Calculated band gaps for crystals that contain indium

The numbers below are calculated, not measured: band gaps for 16 crystals that contain indium, obtained with r2SCAN in GPAW. Before these calculations, the structures had been relaxed with a different method, PBEsol. The mean atomic mass isn't a calculated result. It follows directly from the chemical formula.

```
crystal      structure  mean atomic mass (u)  band gap (eV)
LiIn2Rh        Heusler                    85           0.00
In2AgAuS4       P222_1                    83           0.16
In2Ni3Pd         P-6m2                    85           0.00
YGa4InN6          P3m1                    47           1.16
Ga2InP3           P3m1                    58           1.48
NaLiIn2Te4        I422                    96           0.81
GaInP2           P-4m2                    62           1.44
In3Sb2As          P3m1                   110           0.00
AlGa4InN6           Cm                    42           2.07
AlInO3            C2/m                    38           3.26
LiIn2AuSe4         I-4                    94           0.72
Zn2GaInNi4        Pmmm                    69           0.00
ScIn3       Cu3Au type                    97           0.00
Ga3InSb3As        P3m1                    96           0.00
AlGaIn2S6        P-6m2                    52           0.83
AlIn2SbAs2        Imm2                    88           0.45
```

Averaged over the 4 crystals that contain aluminium, the band gap comes to 1.65 eV, compared with 0.48 eV for the remaining ones. As a rough rule, crystals with a larger band gap here tend to have a lower mean atomic mass, though not in every case. For NaLiIn2Te4 and Zn2GaInNi4, the band gap is 0.81 eV and 0.00 eV, and the mean atomic mass is 96 u and 69 u. Here the crystal with the larger band gap has the higher mean atomic mass, against the tendency.